Here are 19 crystals of two elements. We calculated their Young's modulus, elastic constant C13 and elastic constant C44 with PBE+D3(BJ), using VASP 6.6.1.

```
crystal            Young's modulus (GPa)  C13 (GPa)  C44 (GPa)
CuO (P4_2/mmc)                     61.97        131          8
PtSe2 (CdI2 type)                 108.73         43         45
PtPb2 (I4/mmm)                     32.08         42          6
AlP (R-3m)                        110.52         38         35
WS2 (CdI2 type)                    99.87         32         20
PtS2 (CdI2 type)                  116.67         32         49
HgSe (P3_221)                      37.91         24         19
BeTe (wurtzite)                   102.99         23         34
Sb2S3 (P-3m1)                      48.47         19         11
SnSe2 (CdI2 type)                  49.38         18         11
Sc2Te3 (R-3m)                      55.40         17         18
MnCl2 (P4_2/nmc)                   14.37         14          5
TaS2 (CdI2 type)                   98.65         13         22
NbS2 (P6_3/mmc)                    61.65         12          5
HfSe2 (P6_3mc)                     54.74          9          8
ZrO2 (CdI2 type)                   97.03          9          3
CdI2 (R-3m)                        23.85          9          6
ZnCl2 (R-3m)                       31.54          8          5
MgI2 (R-3m)                        26.11          6          6
```

Put the Young's modulus next to the elastic constant C44. Mostly, when one goes up, so does the other. The trend isn't perfect. Compare ZrO2 with HgSe. Young's modulus: 97.03 GPa and 37.91 GPa. Elastic constant C44: 3 GPa and 19 GPa. So ZrO2 has the higher Young's modulus, but its elastic constant C44 is lower. The Young's modulus runs from 14.37 GPa for MnCl2 up to 116.67 GPa for PtS2. Here's a pair worth a look. Young's modulus: 98.65 GPa for TaS2, 97.03 GPa for ZrO2. Close. Elastic constant C44: 22 GPa and 3 GPa. Not close.